## Elastic constant C44, elastic constant C11, elastic constant C13 and maximum zone-centre phonon frequency without LO shift of crystals that contain indium

For 11 crystals that contain indium, PBE calculations in the unnamed code yield the elastic constant C44, elastic constant C11, elastic constant C13 and maximum zone-centre phonon frequency without LO shift shown in the table.

| crystal | C44 (GPa) | C11 (GPa) | C13 (GPa) | max. phonon at Γ, no LO shift (cm⁻¹) |
|---|---|---|---|---|
| LiInC12 (P6/mmm) | 0.0 | 570.53 | 2.4 | 1397.7 |
| In3BAs2P2 (R3m) | 27.5 | 90.41 | 35.6 | 677.0 |
| InBP2 (P3m1) | 40.3 | 117.71 | 45.1 | 691.5 |
| InRuSn4 (I4/mcm) | 10.9 | 109.03 | 46.1 | 157.0 |
| La4InGe4Sn (P4/m) | 40.7 | 79.14 | 47.4 | 203.8 |
| Al2InCuO4 (P-6m2) | 44.6 | 288.47 | 54.4 | 758.4 |
| YScInN3 (P3m1) | 78.5 | 327.83 | 84.7 | 572.6 |
| ZnIn2GeO6 (P-6m2) | 56.1 | 207.60 | 95.3 | 708.3 |
| Sc3InO6 (R-3) | 72.9 | 289.27 | 107.2 | 639.4 |
| AlInO3 (R32) | 74.7 | 329.97 | 108.2 | 649.2 |
| InB3N4 (P3m1) | 126.4 | 399.01 | 175.7 | 1176.3 |

A higher elastic constant C44 usually goes with a higher elastic constant C13 in this set. One exception is YScInN3 compared with Sc3InO6. Its elastic constant C44 is higher (78.5 GPa against 72.9 GPa), while its elastic constant C13 is lower (84.7 GPa against 107.2 GPa). InB3N4 tops the table in elastic constant C44 with 126.4 GPa. LiInC12 sits at the bottom with 0.0 GPa. Some of these crystals exist only on paper, and calculations of this kind do not show whether all of them can be made.